### Change in volume per atom, distance to the site's neighbours and density of states near the Fermi level in point defects in crystals that contain titanium

The table lists the change in volume per atom, distance to the site's neighbours and density of states near the Fermi level of 10 point defects in crystals that contain titanium, all calculated with PBEsol in VASP.

```
crystal    crystal structure                      defect  change in volume (%)  mean distance to neighbours (Å)  DOS within 0.4 eV of the Fermi level (states/eV per atom)
Ti3NbO8                 Cmmm  In-doped, cell of 24 atoms                  2.76                             2.14                                                       0.39
Zr5TiN6                 Pmmm  Nb-doped, cell of 24 atoms                 -1.10                             2.23                                                       0.36
Hf5TiN6               P4/mmm                      20% Zr                  0.74                             2.25                                                       0.34
HfTi3C2N2               Pmmm                       25% O                  0.50                             2.27                                                       0.28
Ti3Nb2N5              I4/mmm                       20% P                 15.00                             2.50                                                       0.44
TiNbGe4                 F222                    16.7% Ta                  0.02                             2.78                                                       0.36
TiAl2               I4_1/amd  Hf-doped, cell of 24 atoms                  1.49                             2.85                                                       0.44
Ti2Ag                 I4/mmm  In-doped, cell of 27 atoms                  0.92                             2.92                                                       0.82
TiSb2                 I4/mcm  Zr-doped, cell of 24 atoms                  1.64                             2.95                                                       0.42
ZrTi2                 P6/mmm                     8.33% Y                  0.81                             3.10                                                       1.13
```

- The distance to the site's neighbours and the density of states near the Fermi level mostly go up together in this table.
- Compare HfTi3C2N2 with 25% O and In-doped Ti3NbO8. The distance to the site's neighbours of HfTi3C2N2 with 25% O is larger, 2.27 Å against 2.14 Å, but its density of states near the Fermi level is lower: 0.28 states/eV per atom against 0.39 states/eV per atom.
- On average, the distance to the site's neighbours is 2.31 Å for the 4 crystals that contain nitrogen and 2.79 Å for the others.